None of the values in this table are measured. The volume per atom, minimum optical phonon frequency and density of these 9 crystals that contain thallium come from PET-OMAD-S calculations carried out in UPET 0.3.1.

```
crystal                volume per atom (Å³)  min. optical phonon at Γ (cm⁻¹)  density (g/cm³)
HfTlIrRu (F-43m)                     16.763                            136.3             16.7
InTlPt (half-Heusler)                22.513                            108.0             12.6
LuTlCu2 (Heusler)                    17.331                            104.3             12.1
La3Ga2TlPb3 (P3)                     27.607                             14.1              9.2
InTlS2 (R-3m)                        23.420                             46.7              6.8
AlTlHgTe4 (I-4)                      33.015                             33.7              6.8
AlTlSb2 (P-4m2)                      32.588                             37.7              6.0
Y2TlP3 (P-6m2)                       22.711                             55.5              5.8
K2ScTlCl6 (P4/mmm)                   31.699                           −144.9              2.8
```

As a rule, the crystals with a higher minimum optical phonon frequency have a smaller volume per atom, though the rule is not strict. AlTlHgTe4 and K2ScTlCl6 run against this: AlTlHgTe4 has the higher minimum optical phonon frequency (33.7 cm⁻¹ against −144.9 cm⁻¹), yet its volume per atom is larger (33.015 Å³ against 31.699 Å³). Read the negative entries in this phonon table as imaginary frequencies. Where one appears, the structure as given is not stable. These results do not tell us whether each crystal can be made. Some of them exist only as calculations.